For 12 crystals that contain barium, the formation energy and minimum direct gap given here were calculated with PBE, using SIESTA.

| crystal | formation energy (eV/atom) | minimum direct gap (eV) |
|---|---|---|
| Ba2SrHf3O9 (P4/mmm) | −3.470 | 3.83 |
| BaCaHfTiO6 (F-43m) | −3.267 | 2.42 |
| BaIF (P4/nmm) | −3.175 | 4.30 |
| Ba2LaTaO6 (Amm2) | −3.086 | 2.77 |
| BaSrTi2O6 (Amm2) | −3.064 | 2.06 |
| BaHfAl2O6 (R32) | −3.022 | 3.19 |
| Ba2NbAlO6 (P4/mmm) | −3.007 | 0.76 |
| Ba2VBiO6 (I4/m) | −2.395 | 1.22 |
| BaSnO2 (P2_1/c) | −2.075 | 1.83 |
| BaZnSeO (Pm) | −1.729 | 1.06 |
| BaSn2PbO6 (Amm2) | −1.708 | 1.12 |
| BaInAs (P3m1) | −0.800 | 0.89 |

The formation energy ranges from −3.470 eV/atom for Ba2SrHf3O9 to −0.800 eV/atom for BaInAs. In general, the minimum direct gap tends to be smaller where the formation energy is higher, though not in every case. BaSn2PbO6 goes against this trend. Its formation energy is higher than that of Ba2NbAlO6, −1.708 eV/atom against −3.007 eV/atom. Yet its minimum direct gap is larger, 1.12 eV against 0.76 eV. Although their formation energies are close (−3.022 eV/atom for BaHfAl2O6, −3.007 eV/atom for Ba2NbAlO6), the minimum direct gaps of BaHfAl2O6 and Ba2NbAlO6 differ clearly: 3.19 eV against 0.76 eV. Averaged over the 3 crystals that contain hafnium, the formation energy is −3.253 eV/atom, compared with −2.338 eV/atom for the rest.